Crystals of space group I4/mcm: c-axis product of resistivity and mean free path, c-axis Drude plasma energy and density of states near the Fermi level

This table covers 11 crystals of space group I4/mcm. For each, it gives the c-axis product of resistivity and mean free path, c-axis Drude plasma energy and density of states near the Fermi level, calculated with PBEsol in VASP.

\begin{tabular}{lrrr}
\hline
crystal & c-axis product of resistivity and mean free path (×10⁻¹⁶ Ω m²) & c-axis Drude plasma energy (eV) & DOS within 0.2 eV of the Fermi level (states/eV per atom) \\
\hline
Sc2Co & 19.765 & 2.5 & 1.22 \\
Na2Li & 12.795 & 5.7 & 0.49 \\
Hf2Si & 10.965 & 4.9 & 0.42 \\
InAu2 & 10.175 & 7.7 & 0.29 \\
Hf2Ge & 10.147 & 5.2 & 0.39 \\
In2Ag & 9.966 & 7.8 & 0.40 \\
Na2Zn & 8.976 & 6.9 & 0.38 \\
Na2Au & 8.903 & 8.1 & 0.31 \\
Zr2Ga & 8.893 & 4.8 & 0.93 \\
CoMo2 & 6.707 & 4.6 & 1.06 \\
CuIr2 & 4.962 & 5.7 & 1.41 \\
\hline
\end{tabular}

The density of states near the Fermi level is highest for CuIr2, at 1.41 states/eV per atom, and lowest for InAu2, at 0.29 states/eV per atom. Crystals with a higher density of states near the Fermi level tend to have a lower c-axis Drude plasma energy. An exception is CuIr2. Its density of states near the Fermi level of 1.41 states/eV per atom is higher than the 0.93 states/eV per atom of Zr2Ga. Its c-axis Drude plasma energy of 5.7 eV is higher than the 4.8 eV of Zr2Ga. The 3 crystals that contain sodium have a mean density of states near the Fermi level of 0.39 states/eV per atom. The others have a mean of 0.77 states/eV per atom.